This table collects the Poisson's ratio, shear modulus, bulk modulus and formation energy of 11 crystals that contain titanium. Each value was calculated in MACE with MACE-MPA-0.

| crystal | Poisson's ratio | shear modulus (GPa) | bulk modulus (GPa) | formation energy (eV/atom) |
|---|---|---|---|---|
| TiNi (CsCl type) | 0.427 | 21 | 138.7 | −0.35 |
| CeTiS2 (R-3m) | 0.279 | 42 | 81.0 | −1.61 |
| TiFeP (half-Heusler) | 0.398 | 42 | 194.4 | −0.66 |
| HfTiC (R3m) | 0.309 | 63 | 143.1 | −0.66 |
| TiNiSi4 (P4/mmm) | 0.276 | 71 | 135.1 | −0.31 |
| TiNbSiGeO8 (I-4m2) | 0.331 | 73 | 191.3 | −2.54 |
| TiVGe (I4/mmm) | 0.283 | 77 | 151.2 | −0.57 |
| TiTaCo5Ru (Pmm2) | 0.313 | 91 | 213.2 | −0.23 |
| Ca2TiSnO6 (P4/mmm) | 0.269 | 92 | 169.1 | −2.72 |
| TiNbV2Si8 (Pmm2) | 0.233 | 94 | 145.1 | −0.41 |
| Zr2TiNb2N5 (R-3m) | 0.329 | 110 | 283.8 | −1.43 |

Here the formation energy varies without clear regard to the bulk modulus.